The table below holds the ionisation energy and minimum direct gap of 18 films that contain boron, obtained from PBE calculations performed in VASP. Before the calculations, each crystal structure was relaxed with PBEsol.

| crystal | crystal structure | film | ionisation energy (eV) | minimum direct gap (eV) |
|---|---|---|---|---|
| BN(11-20) | wurtzite | 7.6 Å | 6.614 | 4.2 |
| Al2B3N5(100) | C2 | 12.5 Å | 5.603 | 3.6 |
| TaBO4(110) | I4_1/amd | 13.2 Å | 8.002 | 3.4 |
| AlBN2(100) | Pmn2_1 | 7.1 Å | 5.251 | 2.9 |
| Al2B3AsN6(11-20) | – | 8 Å, As at the surface | 5.853 | 2.6 |
| Al2B3SbN6(11-20) | – | 8 Å, Sb at the surface | 5.117 | 2.6 |
| B4PN3(010) | Cm | 6.8 Å | 5.581 | 2.5 |
| AlGaB2N4(11-20) | P3m1 | 7.2 Å | 5.071 | 2.2 |
| CuBS2(110) | I-42d | 3.5 Å | 5.834 | 2.2 |
| BAs(110) | zinc blende | 6.7 Å | 5.218 | 1.6 |
| CsBSe3(001) | P2_1/c | 11.8 Å | 4.612 | 1.6 |
| BP(110) | zinc blende | 6.4 Å | 5.752 | 1.5 |
| AlBP2(11-20) | P3m1 | 3.5 Å | 5.555 | 1.3 |
| InBAsP(11-20) | P3m1 | 7.4 Å | 4.841 | 1.1 |
| B2PN(11-20) | P3m1 | 8.6 Å | 4.679 | 0.9 |
| Al2B3As5(11-20) | R3m | 7.2 Å | 5.072 | 0.9 |
| Ca2ZrGeB2P2(100) | – | 8 Å, Zr at the surface | 3.242 | 0.3 |
| In2BAsP2(100) | I-4m2 | 3.8 Å | 4.292 | 0.3 |

- The 7 crystals that contain phosphorus have a mean minimum direct gap of 1.1 eV, the others one of 2.5 eV.
- In most cases, the ionisation energy is higher where the minimum direct gap is larger.
- The trend does not hold for Al2B3SbN6(11-20) and BP(110). Although the minimum direct gap of Al2B3SbN6(11-20) is larger (2.6 eV versus 1.5 eV), its ionisation energy, 5.117 eV, is lower than that of BP(110), 5.752 eV.